### Bulk modulus, density and volume per atom for a set of crystals that contain aluminium: calculated values

Calculations with GFN1-xTB in tblite were carried out for 16 crystals that contain aluminium. The table gives the resulting bulk modulus, density and volume per atom. The mean atomic mass requires no calculation of the crystal, as it is fixed by the chemical formula.

```
crystal               bulk modulus (GPa)  density (g/cm³)  volume per atom (Å³)  mean atomic mass (u)
Al4As3N (Pmm2)                      69.3            3.861                  18.6                    43
Al2InAsP4 (P3m1)                    67.4            3.411                  22.4                    46
Al6As5P (Cm)                        68.0            3.639                  21.6                    47
Al4GaAs4P (R3m)                     65.4            3.838                  22.0                    51
Al2GaAs3 (Cmc2_1)                   63.4            4.303                  22.4                    58
Al5SbP4 (Imm2)                      71.2            2.879                  21.9                    38
Al2In5As3P4 (R3m)                   61.0            4.630                  25.0                    70
Al3Ga4As7 (C2)                      61.0            4.566                  23.0                    63
AlGaAsP (I2_12_12_1)                65.5            3.788                  22.2                    51
Al5AsP4 (I-4)                       69.6            2.585                  21.4                    33
AlInP2 (R3m)                        67.5            3.555                  23.8                    51
Al3Ga3As4P2 (Pmn2_1)                64.3            4.032                  22.4                    54
Al2AsP (Pmmn)                       88.2            3.951                  16.8                    40
AlGa4InAs2P4 (Cm)                   68.0            4.193                  22.9                    58
AlGa4As3P2 (I-4m2)                  61.7            4.301                  22.9                    59
AlGa5As6 (P31m)                     51.1            4.835                  23.6                    69
```

Crystals with a higher mean atomic mass tend to have a lower bulk modulus, although the relation is not strict. One departure from the trend concerns AlGa4InAs2P4 and Al4GaAs4P. With a mean atomic mass of 58 u, AlGa4InAs2P4 lies above Al4GaAs4P at 51 u, but its bulk modulus, 68.0 GPa, is higher than that of Al4GaAs4P, 65.4 GPa. Averaged over the 8 crystals that contain gallium, the bulk modulus is 62.5 GPa. For the others, the average is 70.3 GPa.